## Exercise: comparing mean nearest-neighbour distance and band gap across crystals that contain magnesium

In this exercise we look at 11 crystals that contain magnesium. For each one, the mean nearest-neighbour distance and band gap were calculated with PBE, using Quantum ESPRESSO.

| crystal | mean nearest-neighbour distance (Å) | band gap (eV) |
|---|---|---|
| MgCoO3 (R-3) | 1.91 | 0.000 |
| Mg2Sb (antifluorite) | 3.00 | 0.000 |
| MgAlIr2 (Heusler) | 2.64 | 0.000 |
| MgAg3 (Cmmm) | 2.90 | 0.000 |
| MgSnO3 (cubic perovskite) | 2.17 | 0.850 |
| MgCr2O4 (spinel) | 2.00 | 1.061 |
| MgZrN2 (R-3m) | 2.25 | 1.075 |
| MgIn2S4 (spinel) | 2.53 | 1.751 |
| SrMgO4 (I422) | 1.83 | 2.401 |
| Mg2TiO4 (spinel) | 1.92 | 4.446 |
| SrLi2MgP2O8 (P-3) | 1.73 | 5.762 |

Splitting the table helps here. The 6 crystals that contain oxygen average 2.420 eV in band gap, while the rest average 0.565 eV. Comparing the columns, crystals with a larger band gap mostly have a smaller mean nearest-neighbour distance. Compare MgIn2S4 and MgCoO3. MgIn2S4 has the larger band gap, 1.751 eV against 0.000 eV. But its mean nearest-neighbour distance, 2.53 Å, is larger than the 1.91 Å of MgCoO3. Measured band gaps are usually larger than those calculated with PBE.